Using MACE with MACE-MPA-0+D3(BJ), we calculated the Poisson's ratio, bulk modulus, transverse speed of sound and density of 14 crystals of space group C2/m that contain oxygen. The table summarizes the values.

```
crystal,Poisson's ratio,bulk modulus (GPa),transverse speed of sound (km/s),density (g/cm³)
Zn2AlGa2InO8,0.31,170,3.55,5.848
Mg4ZnO5,0.22,162,5.06,4.267
LuYO3,0.34,159,2.68,7.950
YAl2Cu3O6,0.32,150,3.47,5.128
AlIn2Cu3O6,0.35,136,2.73,5.944
Sc2InCu3O6,0.37,135,2.70,5.128
TaPb2BiO6,0.36,129,1.97,9.850
LaAlCu2O4,0.37,128,2.55,5.448
LaMg2TaO6,0.34,127,2.83,5.692
ScIn3Cu4O8,0.37,123,2.42,5.835
LaTaPb2O6,0.36,123,2.05,8.902
LaAlAg2O4,0.36,113,2.40,6.256
In2CuAuO4,0.36,108,2.05,7.883
Hf2Zn2GeO8,0.35,72,1.81,7.171
```

The transverse speed of sound and the density mostly move in opposite directions. A crystal with a higher transverse speed of sound usually has a lower density. Comparing Zn2AlGa2InO8 with Sc2InCu3O6 shows an exception. The transverse speed of sound of Zn2AlGa2InO8 is higher (3.55 km/s against 2.70 km/s), while its density is higher (5.848 g/cm³ against 5.128 g/cm³). The same departure from the tendency is seen for LuYO3 relative to LaAlAg2O4. LuYO3 has a higher transverse speed of sound, 2.68 km/s as opposed to 2.40 km/s. Its density is nevertheless higher, at 7.950 g/cm³ compared with 6.256 g/cm³ for LaAlAg2O4. Of the crystals in the table, TaPb2BiO6 has the highest density, at 9.850 g/cm³, and Mg4ZnO5 has the lowest, at 4.267 g/cm³. The 3 crystals that contain tantalum have a mean density of 8.148 g/cm³. For the others, the mean is 6.078 g/cm³.